## Results for crystals of space group R3m that contain oxygen, band gap and maximum atomic spin moment

For 8 crystals of space group R3m that contain oxygen, band gap and maximum atomic spin moment were computed with PBE+U, using GPAW 26.7.0, and are collected below. For the structures, a prior PBE relaxation was used. For reference, the mean atomic mass is read off the formula rather than calculated.

\begin{tabular}{lrrr}
\hline
crystal & band gap (eV) & mean atomic mass (u) & max. spin moment of an atom (μB) \\
\hline
MgFe4NiO8 & 1.7 & 31.03 & 4.2 \\
CaMgFe4O8 & 1.2 & 29.70 & 4.1 \\
CaCdFe4O8 & 1.1 & 35.99 & 4.1 \\
CaZnFe4O8 & 1.0 & 32.63 & 4.1 \\
CaFe4HgO8 & 0.6 & 42.29 & 4.1 \\
Li2MnCo3O8 & 0.0 & 26.69 & 3.8 \\
CaFe4CuO8 & 0.0 & 32.50 & 4.0 \\
Li2FeCo3O8 & 0.0 & 26.75 & 4.0 \\
\hline
\end{tabular}

There is a general tendency for a larger band gap to come with a larger maximum atomic spin moment.

These calculations do not show whether all of these crystals can be made. Some exist only on paper.